## Defect formation energy and maximum gap near the Fermi level for a set of point defects in crystals that contain hafnium

We calculate the defect formation energy and maximum gap near the Fermi level of 18 point defects in crystals that contain hafnium. We use r2SCAN and run the calculations in the unnamed plane-wave code. The table below shows the results.

| crystal | crystal structure | defect | defect formation energy (eV) | max. gap near the Fermi level (eV) |
|---|---|---|---|---|
| HfGeO4 | I4_1/a | Hf-on-Ge antisite, cell of 24 atoms | -5.03 | 5.12 |
| ThHf2O6 | P-31m | Li interstitial, cell of 28 atoms | 0.91 | 5.09 |
| Sr2HfSnO6 | C2/m | Sr vacancy, cell of 29 atoms | 9.91 | 4.85 |
| HfO2 | Pca2_1 | H interstitial, cell of 25 atoms | 3.15 | 4.82 |
| ZrHf3O8 | Pmm2 | Hf vacancy (site 2 of 2), cell of 23 atoms | 17.09 | 3.41 |
| Hf2GeSnO8 | Immm | O interstitial, cell of 37 atoms | 1.58 | 3.08 |
| HfTiO4 | Pmc2_1 | Hf interstitial, cell of 25 atoms | 0.99 | 2.96 |
| Ba2ZrHfO6 | P4/mmm | O vacancy (next to 2 Hf), cell of 29 atoms | 7.09 | 2.91 |
| Zr2HfTiO8 | I-4 | Hf vacancy, cell of 47 atoms | 17.23 | 2.37 |
| HfSn3O8 | C222 | Sn vacancy (site 1 of 2), cell of 35 atoms | 13.00 | 2.08 |
| Hf2SeS3 | – | Hf vacancy (next to 5 S and 1 Se), sheet, cell of 35 atoms | 7.48 | 1.74 |
| Zr3Hf3N4O6 | Cm | Zr vacancy (site 3 of 3), cell of 31 atoms | 13.54 | 1.70 |
| HfSiC2 | P6_3mc | H interstitial, +0.8% biaxial strain in the (0001) plane, cell of 33 atoms | 1.00 | 1.30 |
| Zr3Hf3N8 | Imm2 | Hf interstitial, cell of 29 atoms | 1.31 | 0.95 |
| HfSi4C5 | I-4 | C interstitial, cell of 41 atoms | 4.52 | 0.77 |
| Hf3SnSe2S6 | – | S vacancy (next to 2 Hf and 1 Sn), sheet, cell of 35 atoms | 1.74 | 0.73 |
| ZrHfTeS3 | – | S-on-Te antisite, sheet, cell of 36 atoms | -1.23 | 0.52 |
| ZrHf3Si4Se2S2 | I4mm | Se-on-S antisite, cell of 48 atoms | 0.49 | 0.28 |

We find no clear link between the defect formation energy and the maximum gap near the Fermi level in these crystals. The maximum gap near the Fermi level of the Hf-on-Ge antisite in HfGeO4 is 5.12 eV. This is the largest value here. The smallest value belongs to the Se-on-S antisite in ZrHf3Si4Se2S2, at 0.28 eV. The mean maximum gap near the Fermi level is 3.49 eV for the 11 crystals that contain oxygen and 0.90 eV for all others.

All defects here are neutral, and we take their energies for atoms exchanged with the pure elements.